# Density, elastic constant C12 and Young's modulus in a set of crystals of space group R-3m

What follows is a table of density, elastic constant C12 and Young's modulus for 13 crystals of space group R-3m, computed with MACE-MPA-0 in MACE. Whether every crystal here can be made is not something these calculations show. Some are known only on paper.

```
crystal	density (g/cm³)	C12 (GPa)	Young's modulus (GPa)
Pd2Pt3	17.084	176	160.1
La2AgAu4Sn	11.363	62	31.0
Al2Tl2CoAu	9.263	22	59.1
InFe2Co4Si	8.347	137	211.2
Zr2TiNb2N5	7.220	193	291.6
ZrCr4N5	6.487	151	215.5
Cd2AsI	6.325	33	17.3
Cd2PI	6.073	36	35.9
ZrTi4N5	5.806	144	375.3
TiCrC2	5.774	158	418.4
Co3Ru2Si10	5.284	144	91.9
Al4InN5	5.220	134	372.3
Al4Ge	2.380	51	33.3
```

By and large, the Young's modulus is higher for crystals whose elastic constant C12 is higher. Against the tendency, Pd2Pt3 and Al4InN5 stand the other way round in Young's modulus: Pd2Pt3 has the higher elastic constant C12 (176 GPa vs. 134 GPa), but a Young's modulus of 160.1 GPa, which is lower than 372.3 GPa. Of all entries, Zr2TiNb2N5 shows the highest elastic constant C12, 193 GPa, and Al2Tl2CoAu the lowest, 22 GPa.